Young's modulus and band gap computed for crystals of three elements

The table listed the Young's modulus and band gap of 9 crystals of three elements, calculated with PBEsol in Quantum ESPRESSO.

<table>
<tr><th>crystal</th><th>structure</th><th>Young's modulus (GPa)</th><th>band gap (eV)</th></tr>
<tr><td>NaNbO3</td><td>R3c</td><td>137</td><td>2.7</td></tr>
<tr><td>WTeS</td><td>F-43m</td><td>35</td><td>0.0</td></tr>
<tr><td>Co3IrSi4</td><td>R3</td><td>281</td><td>0.0</td></tr>
<tr><td>Li9PN2</td><td>R-3m</td><td>57</td><td>1.0</td></tr>
<tr><td>ZnCd3Se4</td><td>Cm</td><td>46</td><td>0.6</td></tr>
<tr><td>Rb4TiSe4</td><td>P-43m</td><td>19</td><td>2.2</td></tr>
<tr><td>Na3AsSe4</td><td>I-43m</td><td>20</td><td>0.4</td></tr>
<tr><td>ScAuS2</td><td>R-3m</td><td>48</td><td>0.9</td></tr>
<tr><td>La4Bi3Sb</td><td>Pm-3m</td><td>74</td><td>0.0</td></tr>
</table>

Of the crystals listed, Co3IrSi4 had the highest Young's modulus, 281 GPa, and Rb4TiSe4 had the lowest Young's modulus, 19 GPa. The band gap and the Young's modulus showed no evident connection among these crystals.